## Calculated effective hole mass, formation energy and density of crystals that contain phosphorus

Each row of the table is one of 9 crystals that contain phosphorus. The columns give the effective hole mass, formation energy and density. These are results of PBE calculations in VASP.

```
crystal              hole mass (mₑ)  formation energy (eV/atom)  density (g/cm³)
Al4AsP3 (Cm)                   0.32                      −0.590              2.7
Al4As3P (I-42m)                0.26                      −0.521              3.3
Al12Sb2AsP9 (Cm)               0.30                      −0.496              2.8
Al3Ga2As2P3 (R3m)              0.23                      −0.493              3.5
Al5Sb2P3 (C2)                  0.33                      −0.404              3.2
Al8In2Sb2As3P5 (Cm)            0.34                      −0.393              3.6
Al2In3P5 (Imm2)                0.42                      −0.378              3.8
Ga2B3PN4 (Imm2)                0.40                      −0.359              4.6
Ga2In2AsP3 (Pm)                0.11                      −0.294              4.6
```

Crystals with a higher formation energy mostly have a higher density as well. The tendency does not hold for Al12Sb2AsP9 and Al4As3P. The formation energy of Al12Sb2AsP9 is −0.496 eV/atom, that of Al4As3P is −0.521 eV/atom. The density of Al12Sb2AsP9 is 2.8 g/cm³, that of Al4As3P is 3.3 g/cm³, so it is lower for Al12Sb2AsP9. Split the table into two groups. The 3 crystals that contain gallium have a mean density of 4.2 g/cm³. The rest have a mean of 3.2 g/cm³.